Below are 11 crystals that contain cobalt. The columns give their density, mean nearest-neighbour distance and density of states near the Fermi level. These values come from LDA calculations in SIESTA 5.4.2. The mean atomic mass is not a calculated result. It follows from the formula.

```
crystal,structure,density (g/cm³),mean atomic mass (u),mean nearest-neighbour distance (Å),DOS within 0.2 eV of the Fermi level (states/eV per atom)
TaCo6Mo,P-6m2,11.858,78.8,2.4352,0.938
Co4NiCu2Pt,P2/m,11.631,77.1,2.4445,1.201
CoPt3O6,Cmmm,11.455,74.0,1.9922,0.384
CoNiPd2,Pmmm,11.216,82.6,2.5703,1.170
CoNi2PtB4,Pm,10.316,51.8,1.9518,0.502
CoHgPd2O4,C2/m,9.074,67.0,1.9214,0.490
CoNi2PdB4,Pm,8.242,40.7,1.9427,0.516
CoNiB2,I-4m2,7.609,34.8,1.9094,0.309
Co3Se4,C2/m,7.586,70.4,2.3534,0.884
ZnCoTe2,R3m,6.643,94.9,2.4609,0.789
VCoSi2,P4/mmm,6.126,41.5,2.4681,0.826
```

The density of states near the Fermi level mostly grows with the mean nearest-neighbour distance. A few crystals may break this pattern. CoPt3O6 and CoNi2PdB4 go against this tendency. CoPt3O6 has the larger mean nearest-neighbour distance, 1.9922 Å against 1.9427 Å. Yet its density of states near the Fermi level is lower, 0.384 states/eV per atom against 0.516 states/eV per atom. Co4NiCu2Pt has the highest density of states near the Fermi level in the table, at 1.201 states/eV per atom. CoNiB2 has the lowest, at 0.309 states/eV per atom. The mean nearest-neighbour distance hardly differs between Co4NiCu2Pt and ZnCoTe2. It is 2.4445 Å and 2.4609 Å. The density of states near the Fermi level is clearly different, at 1.201 states/eV per atom and 0.789 states/eV per atom.